## Table of band gap and volume per atom for crystals that contain rubidium

This entry collects band gap and volume per atom for 12 crystals that contain rubidium. The values come from PBEsol calculations carried out in Quantum ESPRESSO 7.5. The mean atomic mass column is derived from the formula, not from the calculations.

\begin{tabular}{lrrr}
\hline
crystal & mean atomic mass (u) & band gap (eV) & volume per atom (Å³) \\
\hline
Rb2SnBr4Cl2 (I4/mmm) & 75.57 & 1.300 & 31.9 \\
Rb2KAsF6 (Fm-3m) & 39.89 & 4.506 & 18.7 \\
CsRbPdC2 (P3m1) & 69.76 & 1.664 & 27.0 \\
RbNa5 (P-3m1) & 33.40 & 0.000 & 44.1 \\
RbClO4 (Cmcm) & 30.82 & 5.634 & 19.8 \\
Rb2TeSe4 (C2/m) & 87.77 & 0.726 & 31.2 \\
Rb2CuSbCl6 (P-3m1) & 56.89 & 1.813 & 27.0 \\
RbLiF2 (C2/c) & 32.60 & 6.379 & 15.5 \\
CsRbSCl6 (P4/nmm) & 51.46 & 2.208 & 27.8 \\
RbZrBr3 (P6\_3/mmc) & 83.28 & 0.000 & 30.2 \\
RbF (zinc blende) & 52.23 & 4.857 & 29.3 \\
RbNaSe (half-Heusler) & 62.48 & 1.799 & 34.8 \\
\hline
\end{tabular}

The volume per atom and the band gap tend to move in opposite directions across the table. Compare RbNaSe and RbZrBr3: the band gap is larger for RbNaSe (1.799 eV as opposed to 0.000 eV), yet the volume per atom of RbNaSe is larger, at 34.8 Å³ against 30.2 Å³.

Crystals that contain fluorine, of which there are 3, have a mean volume per atom of 21.2 Å³. The rest average 30.4 Å³. The largest volume per atom here belongs to RbNa5 (44.1 Å³), and the smallest to RbLiF2 (15.5 Å³).